# Bismuth-doped crystals: substitution energy, change in volume per atom, distance to the site's neighbours and density of states near the Fermi level

Below are 20 bismuth-doped crystals with their substitution energy, change in volume per atom, distance to the site's neighbours and density of states near the Fermi level. The values come from PBEsol calculations run in the unnamed code.

```
crystal,crystal structure,defect,substitution energy (eV),change in volume (%),mean distance to neighbours (Å),DOS within 0.4 eV of the Fermi level (states/eV per atom)
TaW5Mo2,Pm,"Bi-doped, cell of 32 atoms",3.20,1.343,2.82,0.484
Ag,P6_3/mmc,"Bi-doped, cell of 48 atoms",0.40,1.456,2.96,0.270
Si2GeSn,P3m1,"Bi-doped, cell of 36 atoms",1.19,1.751,2.77,0.197
Cu3Sn,P6_3/mmc,"Bi-doped, cell of 24 atoms",0.91,2.114,2.82,0.264
TaNbN2,P-6m2,"Bi-doped, cell of 36 atoms",6.31,2.540,2.41,0.208
TaGe2,P6_222,"Bi-doped, cell of 27 atoms",2.13,2.714,2.89,0.330
NbC,rock salt,"Bi-doped, cell of 32 atoms",7.30,2.867,2.33,0.331
W2Mo3Si3,Ibam,"Bi-doped, cell of 32 atoms",5.64,3.084,2.71,0.615
WSiGe,Amm2,"Bi-doped, cell of 24 atoms",2.84,3.447,2.81,0.241
HfTi4N4,I4/m,"Bi-doped, cell of 36 atoms",8.00,3.472,2.40,0.460
ThRh2Si2,I4/mmm,"Bi-doped, cell of 25 atoms",2.65,3.501,2.67,0.560
Hf2SiC,Pmn2_1,"Bi-doped, cell of 32 atoms",1.02,3.558,2.96,0.467
SrNiCuAs2,I-4m2,"Bi-doped, cell of 25 atoms",0.96,3.576,2.67,0.424
MoN,WC type,"Bi-doped, cell of 36 atoms",5.02,3.680,2.40,0.530
TiMo3N4,P-6m2,"Bi-doped, cell of 32 atoms",5.92,3.877,2.41,0.424
TiSi2,Fddd,"Bi-doped, cell of 36 atoms",5.85,3.955,2.90,0.399
Ti2AlN,P6_3/mmc,"Bi-doped, cell of 32 atoms",5.23,3.999,2.71,0.458
Ti3NbCN3,R3m,"Bi-doped, cell of 32 atoms",8.86,4.450,2.30,0.392
HfNi2Si2,I4/mmm,"Bi-doped, cell of 25 atoms",3.37,4.607,2.52,0.489
Co2CuS4,spinel,"Bi-doped, cell of 28 atoms",1.88,6.301,2.55,0.395
```

Bi-doped Ti3NbCN3 has the highest substitution energy in the table, 8.86 eV. The lowest substitution energy belongs to Bi-doped Ag, at 0.40 eV. Crystals with a higher substitution energy tend to have a smaller distance to the site's neighbours. Compare Bi-doped TiSi2 with Bi-doped Co2CuS4. With 5.85 eV against 1.88 eV, Bi-doped TiSi2 has the higher substitution energy. Its distance to the site's neighbours, however, is larger, at 2.90 Å against 2.55 Å. Each defect is neutral, and its energy assumes that atoms are exchanged with the pure elements.